**Work function, surface energy and band gap of films with (100) faces from calculation**

In a series of GPAW 26.7.0 with local orbitals calculations with PBE, the work function, surface energy and band gap were determined for 18 films with (100) faces, and the table summarizes the outcome.

\begin{tabular}{lrrrrr}
\hline
crystal & crystal structure & film & work function (eV) & surface energy (J/m²) & band gap (eV) \\
\hline
Bi2SeO2(100) & I4/mmm & 5.9 Å & 4.0 & 0.9 & 0.0 \\
Ru2SiGe(100) & P2\_1 & 14.4 Å & 4.6 & 1.8 & 0.0 \\
Na2Au(100) & I4/mcm & 14.8 Å & 2.5 & 0.5 & 0.0 \\
TiPtSiGe(100) & Pmn2\_1 & 5.5 Å & 4.4 & 1.5 & 0.0 \\
Ga5Sb2As3(100) & C2 & 4.7 Å & 4.0 & 0.8 & 0.0 \\
PdPtSi2(100) & Pmn2\_1 & 7.2 Å & 4.8 & 1.5 & 0.0 \\
GaCo2As(100) & P2\_1 & 9.3 Å & 4.3 & 1.9 & 0.0 \\
IrSi(100) & Pnma & 11.1 Å & 5.0 & 2.6 & 0.0 \\
CoCuSi2(100) & Pmn2\_1 & 10.2 Å & 4.4 & 1.8 & 0.0 \\
Al2Cu(100) & I4/mcm & 15.2 Å & 4.3 & 1.3 & 0.0 \\
Ag3Pd(100) & Pnnm & 5.0 Å & 4.5 & 0.9 & 0.0 \\
HfPtSi2(100) & Pmn2\_1 & 8.2 Å & 4.3 & 1.1 & 0.0 \\
Ag3Sn(100) & Pmmn & 9.8 Å & 4.5 & 0.6 & 0.0 \\
Al4CuPt(100) & I422 & 6.1 Å & 4.3 & 1.3 & 0.0 \\
FeCl2(100) & rutile & 11.9 Å & 5.1 & 0.3 & 0.0 \\
AgAu5(100) & C2/m & 14.3 Å & 4.8 & 0.9 & 0.0 \\
Pt2SiGe(100) & Pmn2\_1 & 5.5 Å & 4.8 & 1.3 & 0.0 \\
BaS2(100) & Cmmm & 6.5 Å & 3.5 & 0.9 & 0.0 \\
\hline
\end{tabular}

No evident connection between the surface energy and the work function can be read from the table. Splitting the table into the 7 crystals that contain silicon and the rest, we obtain mean surface energy values of 1.7 J/m² and 0.9 J/m², respectively. Within the table, IrSi(100) has the highest surface energy, at 2.6 J/m², while FeCl2(100) has the lowest, at 0.3 J/m².